# Calculated elastic constant C13, elastic constant C44, elastic constant C11 and lattice parameter a of crystals of space group P4/m

Below are calculated values of elastic constant C13, elastic constant C44, elastic constant C11 and lattice parameter a for 9 crystals of space group P4/m. All calculations used SevenNet-0 in SevenNet.

<table>
<tr><th>crystal</th><th>C13 (GPa)</th><th>C44 (GPa)</th><th>C11 (GPa)</th><th>a (Å)</th></tr>
<tr><td>Sr2HfTiO6</td><td>106.21</td><td>94.16</td><td>264.93</td><td>5.67</td></tr>
<tr><td>MnFeMo4B4</td><td>255.73</td><td>106.60</td><td>390.87</td><td>5.76</td></tr>
<tr><td>Sr2HfSnO6</td><td>94.74</td><td>84.14</td><td>230.69</td><td>5.77</td></tr>
<tr><td>HfSnPb2O6</td><td>109.85</td><td>74.90</td><td>235.21</td><td>5.80</td></tr>
<tr><td>Al5Co4Ni</td><td>155.22</td><td>99.41</td><td>273.02</td><td>6.41</td></tr>
<tr><td>Al5Ni4Cu</td><td>151.65</td><td>57.45</td><td>166.80</td><td>6.58</td></tr>
<tr><td>In5Ni4Cu</td><td>119.74</td><td>29.55</td><td>142.19</td><td>7.23</td></tr>
<tr><td>La4InSi4Sn</td><td>54.31</td><td>33.29</td><td>69.72</td><td>7.51</td></tr>
<tr><td>La4InGe4Sn</td><td>49.54</td><td>24.38</td><td>69.72</td><td>7.67</td></tr>
</table>

- The extremes of lattice parameter a are 7.67 Å for La4InGe4Sn and 5.67 Å for Sr2HfTiO6.
- The lattice parameter a and the elastic constant C44 tend to move in opposite directions. Where the lattice parameter a is larger, the elastic constant C44 is mostly lower.
- The tendency does not hold for Al5Co4Ni and Sr2HfSnO6. Although Al5Co4Ni has the larger lattice parameter a, 6.41 Å against 5.77 Å, its elastic constant C44 of 99.41 GPa is higher than the 84.14 GPa of Sr2HfSnO6.
- For the 3 crystals that contain indium, the mean lattice parameter a is 7.47 Å, compared with 6.00 Å for the others.